The values in this table were calculated, not taken from elsewhere: Fermi velocity and density of states near the Fermi level for 10 crystals of three elements, from PBEsol runs in SIESTA. Before these runs, the structures had already been relaxed with LDA. Unlike the other columns, the mean atomic mass came from the formula alone.

| crystal | structure | mean atomic mass (u) | mean Fermi velocity (×10⁵ m/s) | DOS within 0.2 eV of the Fermi level (states/eV per atom) |
|---|---|---|---|---|
| LiMg2Sn | Cm | 43.6 | 9.22 | 0.32 |
| HfTaN2 | P-6m2 | 96.9 | 5.09 | 0.31 |
| ZrTaN2 | P-6m2 | 75.0 | 4.67 | 0.35 |
| CaHfPt2 | Amm2 | 152.2 | 4.66 | 0.49 |
| NbAlRu2 | P4/mmm | 80.5 | 4.62 | 0.29 |
| TiTaSi2 | Cmmm | 71.2 | 4.62 | 0.50 |
| HfTiGe2 | Amm2 | 92.9 | 4.02 | 0.42 |
| TaVF | Cm | 83.6 | 3.79 | 0.51 |
| HfMoN2 | P-6m2 | 75.6 | 2.97 | 0.61 |
| MnFe2Si | Heusler | 48.7 | 1.35 | 0.98 |

- MnFe2Si had the highest density of states near the Fermi level in the table (0.98 states/eV per atom), and NbAlRu2 had the lowest density of states near the Fermi level (0.29 states/eV per atom).
- The Fermi velocity and the density of states near the Fermi level tended to move in opposite directions: where the Fermi velocity was higher, the density of states near the Fermi level was mostly lower.
- This did not hold for ZrTaN2 compared with NbAlRu2. With a higher Fermi velocity of 4.67 ×10⁵ m/s against 4.62 ×10⁵ m/s, ZrTaN2 still had a higher density of states near the Fermi level, 0.35 states/eV per atom against 0.29 states/eV per atom.